Listed here are 10 crystals of four elements with their density and volume per atom. The values were calculated with PBE, using VASP. Unlike the other columns, the mean atomic mass comes from the formula rather than from the calculations.

| crystal | density (g/cm³) | mean atomic mass (u) | volume per atom (Å³) |
|---|---|---|---|
| MgZn2TeSe2 (P4mm) | 4.304 | 73.4 | 28.33 |
| ScGaSI2 (P4/mmm) | 4.529 | 80.1 | 29.37 |
| KPd2Se2I (I-4m2) | 5.171 | 89.5 | 28.73 |
| YMg2CdSe (I4/mcm) | 3.125 | 65.8 | 34.95 |
| Na5RuSO2 (P4/mmm) | 2.559 | 31.1 | 20.19 |
| MgBe2Te2O (P4mm) | 4.059 | 52.3 | 21.38 |
| Zr2PdSi4Ge (I-42m) | 5.986 | 59.2 | 16.43 |
| InCdS2O (P4/mmm) | 4.809 | 61.5 | 21.23 |
| ZnCd2Se2S (P6/mmm) | 3.718 | 80.0 | 35.74 |
| SrCaSO (P4/mmm) | 3.359 | 43.9 | 21.72 |

The volume per atom is largest for ZnCd2Se2S and smallest for Zr2PdSi4Ge, the two values being 35.74 Å³ and 16.43 Å³. Crystals with a higher mean atomic mass tend to have a larger volume per atom as well, although the relation is not strict. The tendency does not hold for KPd2Se2I and YMg2CdSe. With a mean atomic mass of 89.5 u, KPd2Se2I exceeds YMg2CdSe (65.8 u), while its volume per atom of 28.73 Å³ is smaller than the 34.95 Å³ of YMg2CdSe. Zr2PdSi4Ge and SrCaSO also depart from the tendency: Zr2PdSi4Ge has the higher mean atomic mass (59.2 u against 43.9 u), yet its volume per atom of 16.43 Å³ is smaller than the 21.72 Å³ of SrCaSO. A mean volume per atom of 31.94 Å³ is found for the 4 crystals that contain selenium, and one of 21.72 Å³ for the remainder.